**Computed formation energy, elastic constant C12, minimum optical phonon frequency and maximum zone-centre phonon frequency without LO shift for crystals that contain nickel**

Here are 8 crystals that contain nickel. Their formation energy, elastic constant C12, minimum optical phonon frequency and maximum zone-centre phonon frequency without LO shift were calculated with PET-OMat-S in UPET.

```json
[
  {"crystal": "NiAu7", "structure": "Fm-3m", "formation energy (eV/atom)": 0.0456, "C12 (GPa)": 136.93, "min. optical phonon at Γ (cm⁻¹)": 33, "max. phonon at Γ, no LO shift (cm⁻¹)": 159},
  {"crystal": "Zn4Ni3Pt", "structure": "R3", "formation energy (eV/atom)": -0.2106, "C12 (GPa)": 126.59, "min. optical phonon at Γ (cm⁻¹)": 51, "max. phonon at Γ, no LO shift (cm⁻¹)": 254},
  {"crystal": "CaCoNiAs2", "structure": "I-4m2", "formation energy (eV/atom)": -0.6135, "C12 (GPa)": 37.10, "min. optical phonon at Γ (cm⁻¹)": 85, "max. phonon at Γ, no LO shift (cm⁻¹)": 246},
  {"crystal": "FeNi3Pt", "structure": "I4mm", "formation energy (eV/atom)": -0.0418, "C12 (GPa)": 105.41, "min. optical phonon at Γ (cm⁻¹)": 93, "max. phonon at Γ, no LO shift (cm⁻¹)": 266},
  {"crystal": "Fe3Co2Ni", "structure": "P-3m1", "formation energy (eV/atom)": -0.0051, "C12 (GPa)": 131.50, "min. optical phonon at Γ (cm⁻¹)": 100, "max. phonon at Γ, no LO shift (cm⁻¹)": 253},
  {"crystal": "NiPd2Sn", "structure": "P4/mmm", "formation energy (eV/atom)": -0.3671, "C12 (GPa)": 124.81, "min. optical phonon at Γ (cm⁻¹)": 104, "max. phonon at Γ, no LO shift (cm⁻¹)": 208},
  {"crystal": "Ni4N", "structure": "P-43m", "formation energy (eV/atom)": 0.1722, "C12 (GPa)": 177.61, "min. optical phonon at Γ (cm⁻¹)": 106, "max. phonon at Γ, no LO shift (cm⁻¹)": 679},
  {"crystal": "InNiCu2", "structure": "F-43m", "formation energy (eV/atom)": -0.0038, "C12 (GPa)": 128.68, "min. optical phonon at Γ (cm⁻¹)": 140, "max. phonon at Γ, no LO shift (cm⁻¹)": 206}
]
```

At 177.61 GPa, the elastic constant C12 of Ni4N is the highest here. The elastic constant C12 of CaCoNiAs2, 37.10 GPa, is the lowest. A higher elastic constant C12 usually goes with a higher formation energy. Zn4Ni3Pt and FeNi3Pt go against this: Zn4Ni3Pt has the higher elastic constant C12 (126.59 GPa vs 105.41 GPa), yet its formation energy is lower (-0.2106 eV/atom vs -0.0418 eV/atom).